**Computed band gaps for a set of crystals of four elements**

The band gaps shown for these 13 crystals of four elements are calculated values, obtained with PBEsol+D3(BJ) in VASP 6.6.1. The atomic positions and cell shapes were taken from PBEsol relaxations done beforehand. Unlike the other columns, the mean atomic mass comes straight from the formula rather than from the calculations.

| crystal | mean atomic mass (u) | band gap (eV) |
|---|---|---|
| Ga2InSb2As (P3m1) | 95 | 0.00 |
| MgGa2GeN4 (I-4) | 37 | 1.96 |
| Al3InSb3As (R3m) | 79 | 0.50 |
| Cs2SnPbF6 (P4/mmm) | 71 | 1.79 |
| CsRbSnI6 (F-43m) | 122 | 0.00 |
| MgCdSeS (Pmm2) | 62 | 1.59 |
| AlGa2In3Sb6 (P3m1) | 103 | 0.00 |
| Ga2BSb2As (P3m1) | 78 | 0.00 |
| AlGaInP3 (P3m1) | 51 | 1.05 |
| InCuAgSn (Pmn2_1) | 101 | 0.00 |
| NaLiCu2Se2 (Immm) | 52 | 0.81 |
| SrCaPBr (P4/mmm) | 60 | 0.00 |
| Al3Ga4InAs8 (Pm) | 67 | 0.61 |

In most rows, mean atomic mass and band gap pull in opposite directions: a higher mean atomic mass usually comes with a smaller band gap. One pair that goes against it is Al3InSb3As and SrCaPBr. Although Al3InSb3As has the higher mean atomic mass, 79 u compared with 60 u, its band gap of 0.50 eV is larger than the 0.00 eV of SrCaPBr. Those that contain antimony, 4 in all, reach a mean band gap of 0.12 eV, while the remaining crystals average 0.87 eV.